This entry lists 9 crystals that contain arsenic together with their band gaps, which I obtained from PBE+D3(BJ) calculations in CP2K 2026.2. The geometries come from an earlier relaxation with LDA. Mean atomic masses follow from the formulas and are given here only for comparison.

| crystal | mean atomic mass (u) | band gap (eV) |
|---|---|---|
| Ga2In2As3P (R3m) | 78 | 0.00 |
| Al3GaSbAs3 (Cm) | 62 | 0.92 |
| Ga3AlAs4 (Cc) | 67 | 0.87 |
| Al2In2As3P (R3m) | 67 | 0.81 |
| GaInSbAs (P3m1) | 95 | 0.00 |
| In2B2As3P (R3m) | 63 | 0.00 |
| AlIn3As3P (R3m) | 78 | 0.43 |
| GaAlAs2 (Cm) | 62 | 1.08 |
| GaInBiAs (P3m1) | 117 | 0.00 |

I see the mean atomic mass and the band gap moving in opposite directions in most cases: a crystal with a higher mean atomic mass usually has a smaller band gap. AlIn3As3P does not fit this: its mean atomic mass is higher than that of In2B2As3P (78 u against 63 u), yet its band gap is larger (0.43 eV against 0.00 eV). Averaged over the 5 crystals that contain aluminium, the band gap is 0.82 eV. For the rest it is 0.00 eV. The mean atomic mass hardly differs between Al3GaSbAs3 (62 u) and In2B2As3P (63 u), while the band gap does, 0.92 eV against 0.00 eV.